**Volume per atom, lattice parameter c and density of crystals of space group C2/c, calculated**

We calculated volume per atom, lattice parameter c and density for 8 crystals of space group C2/c. The runs used revPBE in SIESTA. Results are in the table. Note on the mass column: it is taken from the formula and was not calculated.

```
crystal	mean atomic mass (u)	volume per atom (Å³)	c (Å)	density (g/cm³)
CrSeO4	32.49	16.313	7.795	3.308
Cr2F5	28.43	13.417	7.249	3.518
CaAg2O2	57.56	19.197	6.466	4.979
Ag2PbO2	90.99	19.799	6.389	7.631
Cu2PbO2	73.26	16.358	6.233	7.436
NaBiO2	65.99	16.490	6.123	6.645
PtRu2	132.41	14.515	5.218	15.148
RhRu2	101.68	14.039	5.128	12.027
```

In most cases, a larger lattice parameter c goes with a lower density. An exception: Ag2PbO2 has a larger lattice parameter c than NaBiO2 (6.389 Å, 6.123 Å), but a higher density (7.631 g/cm³, 6.645 g/cm³). CrSeO4 has the largest lattice parameter c in the table, at 7.795 Å. RhRu2 has the smallest, at 5.128 Å.